The following table gives calculated values for 10 single layers: the electron affinity, minimum direct gap and ionisation energy, obtained with HSE06@PBE in GPAW. These calculations use structures that had already been relaxed with PBE.

| crystal | electron affinity (eV) | minimum direct gap (eV) | ionisation energy (eV) |
|---|---|---|---|
| Sn2BrN | 4.6 | 1.195 | 5.67 |
| Ge2NCl | 3.8 | 1.824 | 4.99 |
| Pt3Se4S2 | 4.3 | 2.343 | 6.37 |
| SnPS3 | 4.0 | 2.486 | 6.25 |
| BrO3 | 6.8 | 2.599 | 9.40 |
| InBiS3 | 4.5 | 2.611 | 7.06 |
| InAgI2 | 3.2 | 2.869 | 5.94 |
| GaN | 2.8 | 3.726 | 6.21 |
| ZnH2O2 | 1.4 | 4.296 | 5.64 |
| Ca2ZnCl6 | 3.2 | 5.899 | 8.91 |

Of the crystals in the table, BrO3 has the largest electron affinity (6.8 eV) and ZnH2O2 has the smallest electron affinity (1.4 eV). The electron affinity mostly runs against the minimum direct gap: crystals with a larger minimum direct gap generally show a smaller electron affinity. Not every pair follows the tendency. BrO3 has the larger minimum direct gap (2.599 eV, compared with 1.824 eV for Ge2NCl), yet its electron affinity is larger (6.8 eV, compared with 3.8 eV). InBiS3 and SnPS3 also go against the tendency. The minimum direct gap of InBiS3 is larger, 2.611 eV compared with 2.486 eV, but its electron affinity is larger, with 4.5 eV against 4.0 eV for SnPS3.